Results on formation energy and mean nearest-neighbour distance for crystals that contain calcium

So far, 12 crystals that contain calcium have been calculated with optB88-vdW in CP2K, and their formation energy and mean nearest-neighbour distance are listed in the table.

```
crystal       structure  formation energy (eV/atom)  mean nearest-neighbour distance (Å)
KCaBi            P4/nmm                     −0.7820                                 3.36
CaTl          CsCl type                     −0.4998                                 3.35
CaSn               Cmcm                     −0.6622                                 3.13
CaCd2            P6/mmm                     −0.3584                                 3.07
CaPd          CsCl type                     −0.7638                                 3.04
CaSiTe3             R3m                     −0.4302                                 2.94
CaScBiTe2Se2       P2/m                     −1.1631                                 2.85
Ca3LaGe8          P-4m2                     −0.4573                                 2.73
CaAs3              C2/m                     −0.5926                                 2.63
SrCaN              P2/m                     −0.8328                                 2.47
Ca2N               R-3m                     −0.9411                                 2.42
CaC2             I4/mmm                     −0.2525                                 1.69
```

No clear connection between formation energy and mean nearest-neighbour distance appears in these results.